The table lists the density of states near the Fermi level and work function of 9 films with (010) faces, calculated with PBEsol in SIESTA. These calculations use structures previously relaxed with PBE.

```
crystal	crystal structure	film	DOS within 0.2 eV of the Fermi level (states/eV per atom)	work function (eV)
TiVO4(010)	Cmmm	6.6 Å	0.25	5.23
ZrHfNbN3(010)	Imm2	6.8 Å	0.31	2.38
Pt2SiGe(010)	Pmc2_1	18.3 Å	0.38	4.63
ZrTiNbN3(010)	Imm2	8.9 Å	0.48	2.59
Na2CoRuO4(010)	C2/m	7.6 Å	0.50	3.18
W2MoSi3Ge3(010)	Cm	4.6 Å	0.59	4.52
NbWMo2(010)	Cmm2	9.1 Å	0.80	4.27
CrNiTe2(010)	Imm2	5.7 Å	0.85	4.57
TiNbSi4(010)	Amm2	3.6 Å	0.97	4.51
```

At 5.23 eV, the work function of TiVO4(010) is the largest in the table. At 2.38 eV, that of ZrHfNbN3(010) is the smallest. Across this table, work function and density of states near the Fermi level are not clearly related. The mean work function is 3.44 eV among the 4 crystals that contain niobium and 4.43 eV among the rest.